This entry lists 11 crystals that contain oxygen together with their band gap and volume per atom, which I obtained from WC calculations in Quantum ESPRESSO.

\begin{tabular}{lrr}
\hline
crystal & band gap (eV) & volume per atom (Å³) \\
\hline
CaCuO2 (P4/mmm) & 0.00 & 11.5 \\
SrO (rock salt) & 3.20 & 16.8 \\
BaZrO3 (cubic perovskite) & 3.16 & 14.7 \\
La3GaO (Pm-3m) & 0.00 & 24.2 \\
LaAlO3 (cubic perovskite) & 3.41 & 10.8 \\
Sr4Se3O (Pm-3m) & 1.81 & 27.2 \\
BaPbO3 (cubic perovskite) & 0.00 & 15.6 \\
Ag2O (Pn-3m) & 0.00 & 17.4 \\
BaTiO3 (R3m) & 2.29 & 12.8 \\
AlInO3 (cubic perovskite) & 0.00 & 10.0 \\
BaNaRePbO6 (F-43m) & 1.96 & 13.7 \\
\hline
\end{tabular}

The largest volume per atom here belongs to Sr4Se3O, at 27.2 Å³. At the other end is AlInO3, with 10.0 Å³. Knowing the volume per atom of a crystal in this table tells me little about its band gap. WC usually gives band gaps below the measured values.